**Calculated maximum shift of a host atom and defect formation energy of point defects in crystals that contain arsenic**

Listed below are the maximum shift of a host atom and defect formation energy of 9 point defects in crystals that contain arsenic. All values were obtained from PBE calculations in GPAW.

| crystal | crystal structure | defect | max. shift of a host atom (Å) | defect formation energy (eV) |
|---|---|---|---|---|
| Li2Zn2AsP | R3m | Li-on-Zn antisite (10-fold site), +1.2% biaxial strain in the (0001) plane, cell of 24 atoms | 0.068 | -0.2 |
| Li3As | P6/mmm | Li vacancy (2-fold site), cell of 31 atoms | 0.044 | 1.2 |
| GaAs | zinc blende | As-on-Ga antisite, cell of 32 atoms | 0.117 | 1.2 |
| AlGaIn2As4 | Pmm2 | As-on-In antisite, cell of 32 atoms | 0.039 | 1.6 |
| Al2GaAs2P | P3m1 | As-on-Al antisite (next to 3 As and 1 P), cell of 24 atoms | 0.136 | 2.3 |
| GaAlAs2 | P3m1 | As vacancy (next to 1 Al and 3 Ga), +2.4% biaxial strain in the (0001) plane, cell of 31 atoms | 0.444 | 3.1 |
| RuOsAs4 | P2/m | As vacancy (next to 1 As, 1 Os and 2 Ru), cell of 23 atoms | 0.283 | 3.4 |
| CaBe2As2 | P-3m1 | As vacancy, cell of 44 atoms | 0.295 | 3.6 |
| Al8AsP7 | Pmm2 | Al vacancy (site 5 of 6), cell of 31 atoms | 0.854 | 4.2 |

Of the crystals in the table, the Al vacancy in Al8AsP7 has the largest maximum shift of a host atom (0.854 Å) and the As-on-In antisite in AlGaIn2As4 the smallest maximum shift of a host atom (0.039 Å). For most pairs of crystals in the table, the one with the higher defect formation energy also has the larger maximum shift of a host atom. Compared with the Li-on-Zn antisite in Li2Zn2AsP, the As-on-In antisite in AlGaIn2As4 has a higher defect formation energy (1.6 eV against -0.2 eV) and nevertheless a smaller maximum shift of a host atom (0.039 Å against 0.068 Å).